Calculated mean nearest-neighbour distance, density and minimum optical phonon frequency of crystals that contain platinum

For 6 crystals that contain platinum, the table lists mean nearest-neighbour distance, density and minimum optical phonon frequency as calculated at the r2SCAN+rVV10 level in VASP.

| crystal | structure | mean nearest-neighbour distance (Å) | density (g/cm³) | min. optical phonon at Γ (cm⁻¹) |
|---|---|---|---|---|
| HfPtSe2S2 | P2/m | 2.4839 | 7.363 | −74 |
| Pt2TeSe2S | P3m1 | 2.5251 | 9.069 | 32 |
| PtSiSnC | R3m | 2.0929 | 9.682 | 96 |
| YPt3 | Cu3Au type | 2.8897 | 16.402 | 121 |
| MnPt3 | Cu3Au type | 2.7591 | 17.895 | 122 |
| PtTeSe | P3m1 | 2.6082 | 9.793 | 132 |

I see a general tendency for density and minimum optical phonon frequency to increase together. The tendency does not hold for YPt3 and PtTeSe. Although YPt3 has the higher density, 16.402 g/cm³ compared with 9.793 g/cm³, its minimum optical phonon frequency of 121 cm⁻¹ is lower than the 132 cm⁻¹ of PtTeSe. The 3 crystals that contain selenium have a mean minimum optical phonon frequency of 30 cm⁻¹, against 113 cm⁻¹ for the others. The minimum optical phonon frequency ranges from −74 cm⁻¹ for HfPtSe2S2 to 132 cm⁻¹ for PtTeSe.

I report imaginary phonon frequencies with a minus sign in the table. A structure with such a mode is not stable in this form. Whether all of these crystals can be made is not something these calculations show. Some of them exist only on paper.